For 13 crystals that contain strontium I computed the density of states near the Fermi level and formation energy with PBE. The calculations were carried out in VASP 6.6.1, and the table summarizes the results.

```
crystal     structure  DOS within 0.2 eV of the Fermi level (states/eV per atom)  formation energy (eV/atom)
SrCuO2         P4/mmm                                                        0.2                      −1.726
BaSrV2S6        P-6m2                                                        0.7                      −1.313
Sr2TiBiSe6     P4/mmm                                                        0.5                      −0.888
Sr2AgAuAs2      P-6m2                                                        0.0                      −0.865
BaSrSb           Imm2                                                        0.5                      −0.841
SrPd2Sb2       I4/mmm                                                        0.4                      −0.744
SrPd2Ge2       I4/mmm                                                        0.6                      −0.701
BaSrPd4Bi4       C2/m                                                        0.5                      −0.598
SrZnPdSi2       I-4m2                                                        0.3                      −0.543
SrFeSe2N       P4/mmm                                                        0.8                      −0.472
BaSrSn           Imm2                                                        1.1                      −0.459
SrZn2Ga2         Imm2                                                        0.4                      −0.352
SrAl4          I4/mmm                                                        0.2                      −0.232
```

The calculated formation energy is lowest for SrCuO2, with −1.726 eV/atom, and highest for SrAl4, with −0.232 eV/atom. Across this set, the formation energy does not follow the density of states near the Fermi level in any clear way.